Crystals of space group Cm: minimum optical phonon frequency, Debye temperature, mean nearest-neighbour distance and shear modulus

Listed are 12 crystals of space group Cm with their minimum optical phonon frequency, Debye temperature, mean nearest-neighbour distance and shear modulus, as calculated with PET-OMAD-S in UPET.

| crystal | min. optical phonon at Γ (cm⁻¹) | elastic Debye temperature (K) | mean nearest-neighbour distance (Å) | shear modulus (GPa) |
|---|---|---|---|---|
| MgAl4SnN6 | 169.31 | 703.3 | 1.91 | 92.6 |
| Al2Ga2SbN3 | 91.46 | 393.4 | 1.98 | 41.1 |
| YGa4InN6 | 83.17 | 459.0 | 1.98 | 63.3 |
| ZrSi2Ge2C | 86.31 | 302.8 | 2.10 | 26.3 |
| Y2ScInN4 | 111.97 | 556.8 | 2.30 | 98.3 |
| Cu2HgPbSeS3 | 42.68 | 199.8 | 2.36 | 18.6 |
| ZrSi2Ge3 | 53.65 | 297.0 | 2.44 | 29.5 |
| ZnCd2Hg2S5 | 25.19 | 206.6 | 2.45 | 18.7 |
| ZnCd6S7 | 40.55 | 229.3 | 2.47 | 18.6 |
| Al3SbAs2 | 47.28 | 328.3 | 2.49 | 33.0 |
| Ga6Sb5P | 38.89 | 251.0 | 2.55 | 28.0 |
| Pb4IBr7 | 16.43 | 100.6 | 3.02 | 5.7 |

Of the crystals listed, MgAl4SnN6 has the highest minimum optical phonon frequency (169.31 cm⁻¹) and Pb4IBr7 the lowest minimum optical phonon frequency (16.43 cm⁻¹). Where the Debye temperature is higher, the minimum optical phonon frequency is mostly higher as well. The trend does not hold for Ga6Sb5P and Cu2HgPbSeS3. With 251.0 K against 199.8 K, the Debye temperature of Ga6Sb5P is higher, while its minimum optical phonon frequency, 38.89 cm⁻¹ against 42.68 cm⁻¹, is lower. Separating the 4 crystals that contain nitrogen gives a mean minimum optical phonon frequency of 113.98 cm⁻¹ for them and 43.87 cm⁻¹ for the rest.